Lattice parameter c and density of crystals of space group R3 that contain sulfur

Here are 6 crystals of space group R3 that contain sulfur, each with its lattice parameter c and density. The numbers come from calculations with LDA, run in SIESTA. Calculations like these cannot tell whether every one of these crystals can actually be made. Some of them exist only on paper.

| crystal | c (Å) | density (g/cm³) |
|---|---|---|
| TaVH2S6 | 16.04 | 4.848 |
| TaBiH2S6 | 15.53 | 5.783 |
| TaNbH2S6 | 16.36 | 5.005 |
| Li7TaS6 | 17.29 | 3.063 |
| Sc2GaInS6 | 17.07 | 3.883 |
| ZrHfTiS6 | 16.70 | 4.779 |

The density is highest for TaBiH2S6 (5.783 g/cm³) and lowest for Li7TaS6 (3.063 g/cm³). Look down the table, and a pattern appears. A larger lattice parameter c generally goes with a lower density. The tendency does not hold for TaNbH2S6 and TaVH2S6. Of the two, TaNbH2S6 has the larger lattice parameter c, at 16.36 Å compared with 16.04 Å. But its density of 5.005 g/cm³ is higher than the 4.848 g/cm³ of TaVH2S6. Crystals that contain hydrogen number 3 here. They have a mean density of 5.212 g/cm³, while the others have one of 3.908 g/cm³.